Calculated density of states near the Fermi level, maximum atomic spin moment, surface energy and work function for films with (11-20) faces that contain nickel

Each row is one of 9 films with (11-20) faces that contain nickel. The density of states near the Fermi level, maximum atomic spin moment, surface energy and work function come from calculations with PBEsol. The program was GPAW.

| crystal | crystal structure | film | DOS within 0.2 eV of the Fermi level (states/eV per atom) | max. spin moment of an atom (μB) | surface energy (J/m²) | work function (eV) |
|---|---|---|---|---|---|---|
| MnNiTe2(11-20) | R-3m | 5.7 Å | 0.51 | 3.9 | 0.7 | 4.3 |
| NiPd(11-20) | R-3m | 9.3 Å | 1.60 | 0.9 | 2.1 | 4.7 |
| CoNiPt(11-20) | P3m1 | 6.5 Å | 1.19 | 2.0 | 2.4 | 4.8 |
| NiPt(11-20) | R-3m | 5.4 Å | 1.80 | 0.9 | 2.4 | 5.1 |
| CoNiCu(11-20) | P3m1 | 4.9 Å | 1.13 | 1.9 | 2.5 | 4.5 |
| FeNi(11-20) | R-3m | 7.4 Å | 1.05 | 2.8 | 2.6 | 4.4 |
| CoNiRu(11-20) | P3m1 | 6.4 Å | 1.44 | 1.7 | 2.8 | 4.6 |
| CoNi(11-20) | R-3m | 3.7 Å | 1.53 | 1.9 | 2.8 | 4.6 |
| MnCoNi(11-20) | P3m1 | 3.6 Å | 1.28 | 3.7 | 2.9 | 4.3 |

Compare the maximum atomic spin moment with the density of states near the Fermi level. In most cases the crystal whose maximum atomic spin moment is larger has the lower density of states near the Fermi level. MnCoNi(11-20) and CoNiCu(11-20) break the pattern. With 3.7 μB against 1.9 μB, MnCoNi(11-20) has the larger maximum atomic spin moment. Its density of states near the Fermi level of 1.28 states/eV per atom is higher than the 1.13 states/eV per atom of CoNiCu(11-20).